## Maximum atomic spin moment and density of states near the Fermi level of cobalt-doped crystals

The table below gives the maximum atomic spin moment and density of states near the Fermi level of 16 cobalt-doped crystals. All values come from r2SCAN calculations carried out in VASP 6.6.1.

| crystal | crystal structure | defect | max. spin moment of an atom (μB) | DOS within 0.4 eV of the Fermi level (states/eV per atom) |
|---|---|---|---|---|
| Fe3O4 | Fd-3m | Co-doped, cell of 28 atoms | 3.9 | 0.434 |
| MnAl2FeRh4 | P4/mmm | Co-doped, cell of 32 atoms | 3.9 | 0.234 |
| MnRu2Sb | Heusler | Co-doped, cell of 32 atoms | 3.8 | 0.566 |
| TiCrN2 | P4/mmm | Co-doped, cell of 32 atoms | 2.8 | 0.264 |
| Fe2B | I4/mcm | Co-doped, cell of 24 atoms | 2.5 | 0.483 |
| NbCuPd6 | P4/mmm | Co-doped, cell of 32 atoms | 2.4 | 0.677 |
| Rh | fcc | Co-doped, cell of 27 atoms | 2.2 | 1.335 |
| CuAu | P4/mmm | Co-doped, cell of 32 atoms | 2.1 | 0.304 |
| NaTiO2 | R3m | Co-doped, cell of 28 atoms | 2.1 | 0.208 |
| Ag | hcp | Co-doped, cell of 36 atoms | 2.0 | 0.371 |
| Ti2PdPt9 | P4/mmm | Co-doped, cell of 24 atoms | 2.0 | 0.671 |
| FeGe2 | I4/mcm | Co-doped, cell of 24 atoms | 2.0 | 0.433 |
| AlInIr6 | P4/mmm | Co-doped, cell of 32 atoms | 1.8 | 0.935 |
| OsMo3 | Pm-3n | Co-doped, cell of 32 atoms | 1.7 | 0.931 |
| LiPd2Ge | Heusler | Co-doped, cell of 32 atoms | 1.7 | 0.393 |
| AlIr | CsCl type | Co-doped, cell of 32 atoms | 1.4 | 0.173 |

- Across the table, the density of states near the Fermi level and the maximum atomic spin moment vary without a recognizable pattern.
- The density of states near the Fermi level spans a range from 0.173 states/eV per atom for Co-doped AlIr to 1.335 states/eV per atom for Co-doped Rh.
- For Co-doped Fe3O4 the density of states near the Fermi level is 0.434 states/eV per atom, for Co-doped FeGe2 it is 0.433 states/eV per atom, almost the same. The maximum atomic spin moment, in contrast, differs clearly: 3.9 μB and 2.0 μB.